## Surface energy, minimum direct gap and ionisation energy of films with (100) faces that contain oxygen

Below are 10 films with (100) faces that contain oxygen. For each, the table gives surface energy, minimum direct gap and ionisation energy, calculated with LDA in GPAW.

```
crystal        crystal structure    film  surface energy (J/m²)  minimum direct gap (eV)  ionisation energy (eV)
CO2(100)                P4_12_12   8.0 Å                  0.499                      4.4                     8.4
TiO2(100)                   Pbcn   4.5 Å                  1.514                      3.1                     8.1
SnSiO4(100)              P-42_1m   6.7 Å                  1.374                      2.0                     8.0
SiPbO4(100)               Pmn2_1   6.0 Å                  0.651                      0.4                     7.8
TiSnO4(100)                I-4m2   7.6 Å                  0.935                      3.2                     7.4
InHO2(100)                Pmn2_1   8.1 Å                  1.518                      1.6                     6.5
Au4S3O3(100)                  C2  17.1 Å                  1.231                      0.3                     6.0
ZnO(100)                P4_2/mnm   8.3 Å                  0.800                      1.1                     5.9
MgZn2O3(100)                C2/m  13.4 Å                  2.070                      0.6                     4.9
Mg3Zn2O5(100)               C2/m  17.1 Å                  2.827                      0.1                     4.3
```

The highest ionisation energy belongs to CO2(100) (8.4 eV). The lowest ionisation energy belongs to Mg3Zn2O5(100) (4.3 eV). Crystals with a higher ionisation energy mostly have a larger minimum direct gap as well. The trend is not strict. Not every crystal fits. SnSiO4(100) has a higher ionisation energy than TiSnO4(100) (8.0 eV against 7.4 eV), but a smaller minimum direct gap (2.0 eV against 3.2 eV). The 3 crystals that contain zinc have a mean ionisation energy of 5.0 eV. The others average 7.5 eV.